Results for films that contain selenium: surface energy and mean nearest-neighbour distance

Below are 8 films that contain selenium with their surface energy and mean nearest-neighbour distance, each calculated with SevenNet-l3i5 using SevenNet.

| crystal | crystal structure | film | surface energy (J/m²) | mean nearest-neighbour distance (Å) |
|---|---|---|---|---|
| Ni6SiSe2(100) | I4mm | 3.5 Å | 1.1 | 2.315 |
| FeSe2(010) | Pnnm | 8.7 Å | 0.9 | 2.336 |
| Cd2SeS(11-20) | R-3m | 6.0 Å | 0.6 | 2.713 |
| Bi2SeO2(101) | I4/mmm | 7.4 Å | 0.4 | 2.349 |
| KGdSeO(11-20) | R3m | 3.8 Å | 0.3 | 2.480 |
| Zn2CdSe2S(11-20) | P3m1 | 4.0 Å | 0.3 | 2.380 |
| Li3PSe2S2(100) | P-42_1m | 9.2 Å | 0.2 | 2.258 |
| KAg3Se2(110) | C2/m | 8.5 Å | 0.1 | 2.640 |

Of all the crystals listed, Ni6SiSe2(100) has the highest surface energy (1.1 J/m²) and KAg3Se2(110) the lowest (0.1 J/m²). Sorting the crystals by mean nearest-neighbour distance does not put them in any recognizable order of surface energy. With almost equal mean nearest-neighbour distance (2.336 Å for FeSe2(010), 2.349 Å for Bi2SeO2(101)), these two still differ clearly in surface energy: 0.9 J/m² against 0.4 J/m².